## Calculated band gap and electron affinity for films with (11-20) faces

Below are 9 films with (11-20) faces with their band gap and electron affinity. Each value was calculated in VASP 6.6.1 with r2SCAN+rVV10. Before these calculations, all structures had been relaxed with PBEsol.

| crystal | crystal structure | film | band gap (eV) | electron affinity (eV) |
|---|---|---|---|---|
| Hg2TeSe(11-20) | R3m | 11.2 Å | 0.5 | 4.7 |
| Ga2AsN(11-20) | P3m1 | 7.1 Å | 0.8 | 4.3 |
| NiTeSe(11-20) | P3m1 | 3.7 Å | 0.2 | 4.3 |
| GeSnTeS(11-20) | R3m | 8.3 Å | 0.8 | 4.0 |
| Pb5Te4Se(11-20) | R-3m | 4.5 Å | 1.3 | 3.5 |
| CdPbTeSe(11-20) | R3m | 4.3 Å | 1.8 | 3.4 |
| AlBN2(11-20) | P3m1 | 8.6 Å | 3.1 | 2.3 |
| Al2B3SbN6(11-20) | – | 9 Å, Sb at the surface | 3.4 | 1.8 |
| SrCaO2(11-20) | P-6m2 | 8.5 Å | 1.3 | 1.2 |

The table shows a trend. Where the electron affinity is larger, the band gap is mostly smaller. One exception is AlBN2(11-20). It has a larger electron affinity than SrCaO2(11-20) (2.3 eV against 1.2 eV), but its band gap is larger (3.1 eV against 1.3 eV). Mean electron affinity: 4.0 eV for the 5 crystals that contain tellurium, 2.4 eV for the others.